Calculations with MACE-MPA-0 in MACE 0.3.16 supply the density and volume per atom of 11 crystals that contain zirconium, and the table collects the results.

| crystal | structure | density (g/cm³) | volume per atom (Å³) |
|---|---|---|---|
| ZrTa3WC5 | Cm | 12.8 | 11.35 |
| ZrTa5Ge3C3 | P3m1 | 9.9 | 17.44 |
| Zr3Au | Pm-3n | 9.5 | 20.61 |
| Zr2HfCN2 | I4mm | 9.1 | 12.23 |
| ZrTaNbO6 | P3m1 | 7.8 | 10.84 |
| Zr3Zn | P6_3/mmc | 6.8 | 20.56 |
| ZrNbSiGe | Pmm2 | 6.8 | 17.43 |
| Zr3NbC4 | R-3m | 6.8 | 12.72 |
| ZrCoSi2Ge2 | C2 | 6.2 | 15.62 |
| Sc2ZrPbO6 | R32 | 6.1 | 13.15 |
| Sr3ZrTi2O9 | P4/mmm | 5.0 | 13.16 |

The volume per atom ranges from 10.84 Å³ for ZrTaNbO6 up to 20.61 Å³ for Zr3Au, so these two crystals mark the smallest and the largest volume per atom in the table. Knowing the volume per atom of a crystal in this table tells us little about its density, since the two are not related in any evident way. The density of a crystal is its mean atomic mass divided by its volume per atom. With the mass in u and the volume in Å³, multiplying this ratio by 1.6605 gives the density in g/cm³. The 3 crystals that contain oxygen have a mean volume per atom of 12.38 Å³, compared with 15.99 Å³ for the remaining ones.

A calculation of this sort does not establish that a crystal can be made, and some of the crystals considered here exist only on paper.